The table below lists the minimum direct gaps of 11 crystals that contain lead, calculated with LDA (VWN) in FLEUR. These calculations were performed on structures relaxed earlier with rev-vdW-DF2. The mean atomic mass listed in the table follows from the composition and requires no calculation.

| crystal | minimum direct gap (eV) | mean atomic mass (u) |
|---|---|---|
| Pb2SeS (P4/mmm) | 0.175 | 131 |
| Pb4SeS3 (P4/mmm) | 0.195 | 125 |
| Pb4Se3S (Pmm2) | 0.223 | 137 |
| Pb8Se7S (Amm2) | 0.234 | 140 |
| Pb8Se7S (Pmmm) | 0.234 | 140 |
| Pb2SeS (P4/nmm) | 0.241 | 131 |
| SnPb2O3 (P2_1/m) | 1.783 | 97 |
| SnPbO2 (Pma2) | 1.800 | 89 |
| SnPbO2 (P4mm) | 1.835 | 89 |
| PbO (P4/nmm) | 2.135 | 112 |
| PbZrO3 (P4mm) | 2.559 | 69 |

In general, a higher mean atomic mass is accompanied by a smaller minimum direct gap. One departure from the trend involves Pb8Se7S (Amm2) and Pb2SeS (P4/mmm): Pb8Se7S (Amm2) has the higher mean atomic mass of the two (140 u versus 131 u) but the larger minimum direct gap (0.234 eV versus 0.175 eV).